Below are 15 germanium vacancies in crystals that contain germanium with their defect formation energy and density of states near the Fermi level. All values come from r2SCAN calculations run in VASP 6.6.1.

```
crystal       crystal structure                                                           defect  defect formation energy (eV)  DOS within 0.4 eV of the Fermi level (states/eV per atom)
Si5Ge3C2                     Cm                       Ge vacancy (site 2 of 3), cell of 29 atoms                          2.16                                                       0.14
Si4GeSn3                     P2                                     Ge vacancy, cell of 31 atoms                          1.91                                                       0.16
Si5Ge5Pb2                  P3m1                       Ge vacancy (site 5 of 5), cell of 35 atoms                          2.76                                                       0.17
Ge7C                      P-43m                      Ge vacancy (next to 4 Ge), cell of 31 atoms                          1.95                                                       0.23
PdPtSiGe                 Pmc2_1                                     Ge vacancy, cell of 31 atoms                          0.66                                                       0.24
WMoSi2Ge2                  Amm2  Ge vacancy (next to 2 Ge, 2 Mo, 3 Si and 3 W), cell of 35 atoms                          1.78                                                       0.30
Ta2W2Si5Ge3                  Pm  Ge vacancy (next to 2 Ge, 3 Si, 2 Ta and 3 W), cell of 23 atoms                          2.18                                                       0.36
Nb2Mo2Si5Ge3               Amm2                       Ge vacancy (site 3 of 3), cell of 35 atoms                          2.63                                                       0.36
GeSn2Te4                   C2/m                                     Ge vacancy, cell of 34 atoms                          0.06                                                       0.38
LaIr3Ge2                 P6/mmm                                     Ge vacancy, cell of 35 atoms                          2.22                                                       0.39
Nb5Ge3B                P6_3/mcm                                     Ge vacancy, cell of 35 atoms                          2.99                                                       0.47
RhGe                      P2_13                                     Ge vacancy, cell of 31 atoms                          0.78                                                       0.49
Sc5Ta5Ge6                    Pm                       Ge vacancy (site 1 of 6), cell of 31 atoms                          3.53                                                       0.60
Hf3Ge2                   P4/mbm                                     Ge vacancy, cell of 29 atoms                          1.57                                                       0.65
Ti10Si3Ge3                P-62m                                     Ge vacancy, cell of 31 atoms                          4.04                                                       0.77
```

The highest defect formation energy in the table belongs to the Ge vacancy in Ti10Si3Ge3 (4.04 eV), the lowest to the Ge vacancy in GeSn2Te4 (0.06 eV). No clear trend connects the defect formation energy with the density of states near the Fermi level here. Defect energies are given for neutral defects, with atoms exchanged with the pure elements.